# Crystals that contain lanthanum, computed volume per atom, maximum atomic spin moment and density

The table below lists the volume per atom, maximum atomic spin moment and density of 13 crystals that contain lanthanum, calculated with LDA in VASP.

```json
[
  {"crystal": "La2ScCr", "structure": "Pmm2", "volume per atom (Å³)": 23.966, "max. spin moment of an atom (μB)": 2.9, "density (g/cm³)": 6.49},
  {"crystal": "La2ScFeSe6", "structure": "P4/mmm", "volume per atom (Å³)": 22.861, "max. spin moment of an atom (μB)": 2.0, "density (g/cm³)": 6.19},
  {"crystal": "LaEuGe4", "structure": "P6/mmm", "volume per atom (Å³)": 21.956, "max. spin moment of an atom (μB)": 6.5, "density (g/cm³)": 7.33},
  {"crystal": "La2ScFeS6", "structure": "P4/mmm", "volume per atom (Å³)": 19.766, "max. spin moment of an atom (μB)": 2.0, "density (g/cm³)": 4.80},
  {"crystal": "La3GdO6", "structure": "P3m1", "volume per atom (Å³)": 15.037, "max. spin moment of an atom (μB)": 6.8, "density (g/cm³)": 7.40},
  {"crystal": "LaNdO3", "structure": "P3m1", "volume per atom (Å³)": 14.854, "max. spin moment of an atom (μB)": 2.8, "density (g/cm³)": 7.40},
  {"crystal": "LaCo5", "structure": "Cccm", "volume per atom (Å³)": 13.184, "max. spin moment of an atom (μB)": 1.2, "density (g/cm³)": 9.10},
  {"crystal": "La2TiNbO7", "structure": "Ama2", "volume per atom (Å³)": 12.841, "max. spin moment of an atom (μB)": 0.6, "density (g/cm³)": 6.24},
  {"crystal": "LaCo3B", "structure": "Pm-3m", "volume per atom (Å³)": 12.265, "max. spin moment of an atom (μB)": 0.3, "density (g/cm³)": 8.84},
  {"crystal": "La2ScRuO6", "structure": "Fm-3m", "volume per atom (Å³)": 12.171, "max. spin moment of an atom (μB)": 0.2, "density (g/cm³)": 7.09},
  {"crystal": "Ba2LaFe3O9", "structure": "P-3m1", "volume per atom (Å³)": 11.236, "max. spin moment of an atom (μB)": 2.6, "density (g/cm³)": 7.14},
  {"crystal": "La2AlRuO6", "structure": "Fm-3m", "volume per atom (Å³)": 11.096, "max. spin moment of an atom (μB)": 0.0, "density (g/cm³)": 7.51},
  {"crystal": "La2TiMnO6", "structure": "Fm-3m", "volume per atom (Å³)": 11.032, "max. spin moment of an atom (μB)": 1.2, "density (g/cm³)": 7.17}
]
```

A larger volume per atom generally goes together with a larger maximum atomic spin moment in this table. LaCo5 and Ba2LaFe3O9 run against this tendency. LaCo5 has the larger volume per atom of the two (13.184 Å³ against 11.236 Å³), yet its maximum atomic spin moment is smaller (1.2 μB against 2.6 μB). La2ScCr shows the largest volume per atom, 23.966 Å³, whereas La2TiMnO6 shows the smallest, 11.032 Å³. Taking the 7 crystals that contain oxygen as a group gives a mean volume per atom of 12.610 Å³, compared with 19.000 Å³ for the rest of the table.

With LDA, the calculated volumes are usually somewhat smaller than measured, and the densities therefore somewhat larger.